The maximum shift of a host atom, maximum gap near the Fermi level, outward shift of the neighbours and defect formation energy of 10 point defects in crystals that contain aluminium were computed at the PBEsol level with VASP 6.6.1. The table below collects the results.

```
crystal     crystal structure                                                                               defect  max. shift of a host atom (Å)  max. gap near the Fermi level (eV)  mean outward shift of neighbours (Å)  defect formation energy (eV)
AlGaIn2N4                P3m1                                    Al-on-Ga antisite (site 1 of 2), cell of 48 atoms                          0.052                                 0.2                                -0.050                        -1.642
YSc2Al2N5                 R3m                                           Sc vacancy (site 1 of 2), cell of 39 atoms                          0.131                                 0.5                                 0.125                         9.770
Sc2AlN3                 P-3m1                                                  Al-on-Sc antisite, cell of 24 atoms                          0.082                                 0.5                                -0.063                         1.873
ScAlN2                   R-3m                                                   N-on-Al antisite, cell of 28 atoms                          0.231                                 0.7                                 0.113                         8.260
Al2AsP                    R3m                            P-on-Al antisite (next to 1 As and 3 P), cell of 28 atoms                          0.070                                 0.7                                 0.041                         2.812
AlInBN3                    Cm                                    Al-on-In antisite (site 2 of 2), cell of 36 atoms                          0.242                                 1.0                                -0.190                        -3.092
GaAlN2                     Cm                                            N vacancy (site 4 of 6), cell of 23 atoms                          0.133                                 2.0                                -0.055                         4.545
GaAl3N4                    Cm  N vacancy (site 1 of 4), −2.25% biaxial strain in the (001) plane, cell of 31 atoms                          0.108                                 2.4                                -0.044                         5.739
La3Al3N2O6                 Cm                                    La-on-Al antisite (3-fold site), cell of 28 atoms                          0.613                                 2.5                                 0.176                        -0.712
AlGa2N3                    Cm                                    Al-on-Ga antisite (site 3 of 4), cell of 24 atoms                          0.047                                 2.7                                -0.042                        -1.786
```

No clear relation between maximum gap near the Fermi level and maximum shift of a host atom was seen in this table. Of all entries, the maximum shift of a host atom of the La-on-Al antisite in La3Al3N2O6 was largest (0.613 Å), and that of the Al-on-Ga antisite in AlGa2N3 was smallest (0.047 Å). Defect energies were given for neutral defects, with atoms exchanged with the pure elements.